**Data set: crystals of space group P3m1 and their density, mean nearest-neighbour distance and formation energy**

This exercise uses calculated data for 11 crystals of space group P3m1. The table gives density, mean nearest-neighbour distance and formation energy, obtained with PBEsol in the unnamed plane-wave code. Note on the mass column: it comes from the formula alone, not from the calculations.

```
crystal	density (g/cm³)	mean atomic mass (u)	mean nearest-neighbour distance (Å)	formation energy (eV/atom)
Si2SnCS8	1.5	36.9	2.002	0.21
ScAlAsN	3.8	40.2	2.077	-1.04
Al5GaN6	3.8	24.1	1.899	-1.32
AlGa3In2Sb6	5.4	99.7	2.677	-0.09
AgGaS2	5.5	60.4	2.425	-0.42
GeSnCO	6.0	54.8	2.106	0.10
Sn6Te2Se3S	6.3	103.0	2.990	-0.39
Nb2WCN2	10.7	68.3	2.187	-0.90
HfMoC	11.5	95.5	2.167	-0.47
HfMoN	11.9	96.1	2.144	-0.89
TaWMo	15.8	153.6	2.741	-0.10
```

Of all the crystals, TaWMo has the highest density, with 15.8 g/cm³. At the other end stands Si2SnCS8, with 1.5 g/cm³. Next we compare the density with the mean atomic mass. Crystals with a higher density mostly have a higher mean atomic mass as well.

Nb2WCN2 and AlGa3In2Sb6 run against this tendency. Although Nb2WCN2 has the higher density (10.7 g/cm³, compared with 5.4 g/cm³ for AlGa3In2Sb6), its mean atomic mass of 68.3 u is lower than the 99.7 u of AlGa3In2Sb6. Compare AlGa3In2Sb6 with Nb2WCN2. The atoms of AlGa3In2Sb6 are heavier, yet AlGa3In2Sb6 is the less dense crystal. Its volume per atom is 30.667 Å³, while that of Nb2WCN2 is 10.566 Å³. Since density is mass over volume per atom, the larger volume explains the result. Some crystals here contain molybdenum, namely 3 of them. Their density averages 13.1 g/cm³. The rest average 5.4 g/cm³.